### Point defects in crystals that contain magnesium: computed maximum gap near the Fermi level and substitution energy

The following table holds the maximum gap near the Fermi level and substitution energy of 7 point defects in crystals that contain magnesium. All values come from calculations with PBEsol in Quantum ESPRESSO 7.5.

| crystal | crystal structure | defect | max. gap near the Fermi level (eV) | substitution energy (eV) |
|---|---|---|---|---|
| MgSiN2 | Pna2_1 | Cu-doped, cell of 32 atoms | 3.2 | 3.71 |
| MgO | wurtzite | Ga-doped, cell of 36 atoms | 3.1 | 2.99 |
| MgTa2O6 | P4_2/mnm | Ti-doped, cell of 36 atoms | 2.8 | 2.02 |
| Mg3Zn2O5 | R-3m | Al-doped, cell of 40 atoms | 2.3 | −1.59 |
| MgAlInO4 | Imma | Ge-doped, cell of 28 atoms | 2.1 | 4.84 |
| MgZn2O3 | P3m1 | H-doped, cell of 24 atoms | 1.5 | 5.38 |
| MgZn4CdO6 | Cm | Al-doped, cell of 24 atoms | 0.7 | −2.74 |

Comparing the substitution energy with the maximum gap near the Fermi level, we see no consistent pattern. Grouping the 3 crystals that contain zinc gives a mean maximum gap near the Fermi level of 1.5 eV. Outside this group the mean is 2.8 eV. Each defect is neutral, and its energy takes the pure elements as the source and sink of the exchanged atoms.